## Effective hole mass and volume per atom of selected crystals of space group Imm2

All values below are calculated results, not measurements: effective hole mass and volume per atom of 8 crystals of space group Imm2, obtained with r2SCAN using VASP.

```
crystal,hole mass (mₑ),volume per atom (Å³)
Ti2SiSnO8,1.70,10.2
SrSi6N8,1.51,11.7
Sc4Cu4Se7S,1.21,23.8
GaB2As3,0.21,16.4
B5Sb3As2,0.22,16.3
Cd4HgSe5,0.20,29.1
GaIn2P3,0.20,23.8
Al2SeS2,0.82,22.8
```

Of all entries, Cd4HgSe5 has the largest volume per atom, at 29.1 Å³. Ti2SiSnO8 has the smallest, at 10.2 Å³. In most cases, the crystal with the larger volume per atom has the smaller effective hole mass.

Sc4Cu4Se7S goes against this: its volume per atom is larger than that of GaB2As3 (23.8 Å³ against 16.4 Å³), yet its effective hole mass is larger (1.21 mₑ against 0.21 mₑ). Mean volume per atom: 25.2 Å³ for the 3 crystals that contain selenium, 15.7 Å³ for the remaining ones.